# Crystals of the Cu3Au type: elastic constant C11 and elastic constant C44

The following table holds calculated values. It gives the elastic constant C11 and elastic constant C44 for 15 crystals of the Cu3Au type. The calculations used PW91 in SIESTA.

| crystal | C11 (GPa) | C44 (GPa) |
|---|---|---|
| ScIn3 | 86 | 19.76 |
| LuIn3 | 83 | 22.46 |
| YIn3 | 85 | 24.51 |
| Ti3Au | 161 | 28.57 |
| TaAg3 | 134 | 53.87 |
| Pt3Pb | 212 | 57.40 |
| Cu3Pt | 199 | 73.36 |
| Cu3Pd | 193 | 77.77 |
| ZnPt3 | 262 | 89.53 |
| NiCu3 | 186 | 97.72 |
| LiPt3 | 256 | 102.20 |
| Mn3Si | 189 | 135.00 |
| Ni3Si | 340 | 145.30 |
| TaRu3 | 399 | 173.72 |
| TaCo3 | 374 | 175.93 |

The elastic constant C11 ranges from 83 GPa for LuIn3 to 399 GPa for TaRu3. In most cases, the crystal with the higher elastic constant C11 also has the higher elastic constant C44.

Pt3Pb and NiCu3 go against this tendency. The elastic constant C11 of Pt3Pb is higher, at 212 GPa against 186 GPa. Yet its elastic constant C44 is lower, at 57.40 GPa against 97.72 GPa. The tendency also fails for ZnPt3 and Mn3Si. Here ZnPt3 has a higher elastic constant C11 (262 GPa versus 189 GPa). Its elastic constant C44, however, is lower (89.53 GPa versus 135.00 GPa). Of the crystals in the table, 3 contain indium. For these, the elastic constant C11 averages 85 GPa. For the rest, it averages 242 GPa.